Below are 7 crystals of 5 elements. Their formation energy, net spin moment per atom and band gap come from PBE calculations run in Quantum ESPRESSO.

```
crystal        structure  formation energy (eV/atom)  net moment per atom (μB)  band gap (eV)
Fe2CoNiPt3Rh        Pmm2                       -0.17                      1.29           0.00
NaLiMgMn3O8          R3m                       -1.94                      0.64           1.12
LiFe3Co3SiGe3        R3m                       -0.22                      0.54           0.00
Hf2NbCr2MoN6        Amm2                       -0.91                      0.32           0.00
SrCaTiFeO6         F-43m                       -2.53                      0.20           0.00
Ba3ZrRuSnO9         Amm2                       -2.38                      0.14           0.00
BaSrCuWO6            I-4                       -2.21                      0.08           0.00
```

As a tendency, the crystals with the higher formation energies are also those with the larger net spin moments per atom, with some exceptions. This does not hold for BaSrCuWO6 against SrCaTiFeO6. With -2.21 eV/atom its formation energy is higher than the -2.53 eV/atom of SrCaTiFeO6, but its net spin moment per atom is smaller: 0.08 μB compared with 0.20 μB. Taking only the 4 crystals that contain oxygen, the mean formation energy comes to -2.26 eV/atom, against -0.43 eV/atom for the remaining ones.